The densities of states near the Fermi level in the following table are calculated values. They were obtained with PBE in GPAW with local orbitals for 6 crystals that contain beryllium. You do not need a calculation for the mean atomic mass: it is determined by the formula alone.

```
crystal              mean atomic mass (u)  DOS within 0.2 eV of the Fermi level (states/eV per atom)
Be2B (antifluorite)                    10                                                      0.241
Mn2BeSeS2 (P3m1)                       44                                                      0.286
Be3AlBi2P (P-6m2)                      72                                                      0.238
Be3GaBi2P (P-6m2)                      78                                                      0.258
Be3InBi2P (P-6m2)                      84                                                      0.355
Be3TlBi2P (P-6m2)                      97                                                      0.357
```

If you compare the mean atomic mass and the density of states near the Fermi level column, you will see that a higher mean atomic mass mostly goes with a higher density of states near the Fermi level. Not every pair fits. Take Be3AlBi2P (mean atomic mass 72 u, density of states near the Fermi level 0.238 states/eV per atom) and Be2B (mean atomic mass 10 u, density of states near the Fermi level 0.241 states/eV per atom): Be3AlBi2P has the higher mean atomic mass, yet its density of states near the Fermi level is lower. Calculations of this kind do not tell us whether all of these crystals can be made. Some of them exist only on paper.